Density and maximum atomic spin moment in crystals that contain tellurium

This entry lists 11 crystals that contain tellurium together with their density and maximum atomic spin moment, which I obtained from PBEsol calculations in VASP.

```
crystal       structure  density (g/cm³)  max. spin moment of an atom (μB)
Pr2TaSbTe2        P-4m2              8.7                              1.93
MnTeO             I-4m2              5.8                              2.85
V2Te3             P-31c              7.0                              1.89
FeTe        zinc blende              6.4                              2.26
MnZnTe2             R3m              5.3                              4.23
FeTe          rock salt              8.1                              2.39
MgCoTe4          P2_1/c              6.8                              0.59
MnTe              I-4m2              5.2                              4.00
ZnFeTe2             R3m              5.8                              2.92
ZrCuTeO6         P4_2nm              6.0                              0.63
Cr2CuTe2S2           Cm              5.9                              2.84
```

- On the whole, the maximum atomic spin moment is smaller where the density is higher.
- An exception I find is FeTe (rock salt), whose density (8.1 g/cm³) is higher than that of ZrCuTeO6 (6.0 g/cm³) while its maximum atomic spin moment (2.39 μB) is larger than that of ZrCuTeO6 (0.63 μB).
- ZrCuTeO6 and Cr2CuTe2S2 are almost equal in density, at 6.0 g/cm³ and 5.9 g/cm³. Their maximum atomic spin moments, 0.63 μB and 2.84 μB, are not.
- Of all entries, MnZnTe2 comes out with the largest maximum atomic spin moment (4.23 μB), while MgCoTe4 has the smallest (0.59 μB).

These results say nothing about whether each crystal can actually be made, and some exist only on paper.